Calculated density and volume per atom of crystals that contain silicon

The following 8 crystals that contain silicon were calculated with BLYP+D4 in the unnamed plane-wave code, and the table gives their density and volume per atom. The mean atomic mass is not a calculated quantity. It follows directly from the chemical formula.

\begin{tabular}{lrrrr}
\hline
crystal & structure & density (g/cm³) & volume per atom (Å³) & mean atomic mass (u) \\
\hline
WSi2 & I4/mmm & 9.9 & 13.4 & 80.00 \\
MoSi2 & P6\_222 & 6.3 & 13.3 & 50.71 \\
HfSiO4 & I4\_1/amd & 6.8 & 11.0 & 45.10 \\
NiSi & Pnma & 6.0 & 12.0 & 43.39 \\
NiSi2 & fluorite & 4.8 & 13.2 & 38.29 \\
TiSi2 & Fddd & 4.1 & 14.0 & 34.68 \\
CaSi2 & R-3m & 2.4 & 22.1 & 32.08 \\
SiC & P6\_3mc & 3.2 & 10.3 & 20.05 \\
\hline
\end{tabular}

The highest density in the table belongs to WSi2 (9.9 g/cm³), the lowest to CaSi2 (2.4 g/cm³). Crystals with a higher mean atomic mass tend to have a higher density as well, though not in every case.

The tendency does not hold for MoSi2 compared with HfSiO4. With a higher mean atomic mass (50.71 u, against 45.10 u for HfSiO4), MoSi2 has a lower density, 6.3 g/cm³ against 6.8 g/cm³. MoSi2 has heavier atoms than HfSiO4 and is still less dense. The larger volume per atom explains this: 13.3 Å³ against 11.0 Å³, with density equal to mean atomic mass divided by volume per atom.